### Results for films with (110) faces: work function, surface energy and density of states near the Fermi level

The table below lists the work function, surface energy and density of states near the Fermi level of 7 films with (110) faces. I calculated all values with PBE in Quantum ESPRESSO.

```json
[
  {"crystal": "CoNiB(110)", "crystal structure": "Fmmm", "film": "3.6 Å", "work function (eV)": 4.592, "surface energy (J/m²)": 2.4, "DOS within 0.2 eV of the Fermi level (states/eV per atom)": 1.1},
  {"crystal": "AlW2Si3(110)", "crystal structure": "P4mm", "film": "9.1 Å", "work function (eV)": 4.299, "surface energy (J/m²)": 2.2, "DOS within 0.2 eV of the Fermi level (states/eV per atom)": 0.6},
  {"crystal": "NbNiSi(110)", "crystal structure": "half-Heusler", "film": "8.0 Å", "work function (eV)": 4.635, "surface energy (J/m²)": 1.8, "DOS within 0.2 eV of the Fermi level (states/eV per atom)": 0.5},
  {"crystal": "TiNbGe4(110)", "crystal structure": "F222", "film": "4.4 Å", "work function (eV)": 4.133, "surface energy (J/m²)": 1.6, "DOS within 0.2 eV of the Fermi level (states/eV per atom)": 0.5},
  {"crystal": "Al3Rh(110)", "crystal structure": "P4/mmm", "film": "6.1 Å", "work function (eV)": 4.498, "surface energy (J/m²)": 1.5, "DOS within 0.2 eV of the Fermi level (states/eV per atom)": 0.7},
  {"crystal": "NiPtSi(110)", "crystal structure": "I-4m2", "film": "9.8 Å", "work function (eV)": 5.032, "surface energy (J/m²)": 1.4, "DOS within 0.2 eV of the Fermi level (states/eV per atom)": 0.5},
  {"crystal": "SrSi2(110)", "crystal structure": "I4_1/amd", "film": "6.3 Å", "work function (eV)": 3.345, "surface energy (J/m²)": 0.6, "DOS within 0.2 eV of the Fermi level (states/eV per atom)": 0.4}
]
```

I find the highest density of states near the Fermi level for CoNiB(110) (1.1 states/eV per atom) and the lowest for SrSi2(110) (0.4 states/eV per atom). In most cases, the crystal with the higher density of states near the Fermi level also has the higher surface energy. I note an exception in Al3Rh(110) and NbNiSi(110): Al3Rh(110) has the higher density of states near the Fermi level (0.7 states/eV per atom, against 0.5 states/eV per atom for NbNiSi(110)), while its surface energy of 1.5 J/m² is lower than the 1.8 J/m² of NbNiSi(110). Of the crystals in the table, 4 contain silicon. Their mean density of states near the Fermi level is 0.5 states/eV per atom, against 0.8 states/eV per atom for the remaining ones.